Listed here are 16 crystals that contain sodium with their density, band gap and effective electron mass, each obtained from an r2SCAN calculation in VASP 6.6.1.

| crystal | density (g/cm³) | band gap (eV) | electron mass (mₑ) |
|---|---|---|---|
| Na3AlP2 (Ibam) | 2.0 | 1.89 | 0.493 |
| K2NaAsCl6 (Fm-3m) | 2.4 | 3.40 | 0.562 |
| Rb5NaSe3 (P-62m) | 3.1 | 1.52 | 0.302 |
| NaBrO3 (R3m) | 3.2 | 3.88 | 0.625 |
| NaCuCl2 (R-3m) | 3.5 | 2.04 | 0.355 |
| NaGeI3 (R3m) | 3.5 | 1.24 | 0.271 |
| K3NaTe2O8 (P-3m1) | 3.6 | 3.27 | 0.567 |
| NaNiF3 (cubic perovskite) | 3.8 | 3.27 | 2.271 |
| Ba2Na2CS (P-6m2) | 4.0 | 0.54 | 0.265 |
| NaInO2 (I-42d) | 4.6 | 1.92 | 0.327 |
| NaLi2LaSb2 (P-3m1) | 4.7 | 0.57 | 0.414 |
| NaTlSe2 (R-3m) | 6.3 | 0.41 | 0.330 |
| NaLiBi2Te4 (I-4m2) | 6.4 | 0.56 | 0.067 |
| NaIrS2 (P-3m1) | 6.5 | 1.41 | 0.410 |
| NaLaZrHfO6 (Cm) | 6.6 | 4.44 | 0.985 |
| NaHf2BiO6 (R3) | 8.6 | 3.67 | 0.559 |

At 8.6 g/cm³, the density of NaHf2BiO6 is the highest in the set, while Na3AlP2 comes lowest with 2.0 g/cm³. Across these crystals, band gap does not follow density in any obvious way. Although NaIrS2 and NaLaZrHfO6 have nearly the same density (6.5 g/cm³ and 6.6 g/cm³), their band gaps differ clearly, at 1.41 eV and 4.44 eV. Whether each of these crystals can actually be made is not shown by such calculations. Some of them exist only on paper.